The density of states near the Fermi level, lattice parameter a and density in this table come from PBEsol calculations in CP2K and cover 8 crystals of space group P3m1 that contain germanium.

```
crystal,DOS within 0.2 eV of the Fermi level (states/eV per atom),a (Å),density (g/cm³)
Ge3Pb2C,0.20,4.11,7.0
CoNiRuGe6,0.49,4.06,7.6
ZrSiGe2,0.71,4.03,4.3
CoNi3GePb,0.81,4.01,10.4
TaSiGe2,0.76,3.79,6.4
Si2Ge3C,0.14,3.71,4.3
Si2Ge3C3,0.20,3.29,4.7
WMoSiGe,0.37,3.14,10.3
```

The largest lattice parameter a in the table belongs to Ge3Pb2C (4.11 Å), the smallest to WMoSiGe (3.14 Å). Density of states near the Fermi level does not follow lattice parameter a in any obvious way in these data.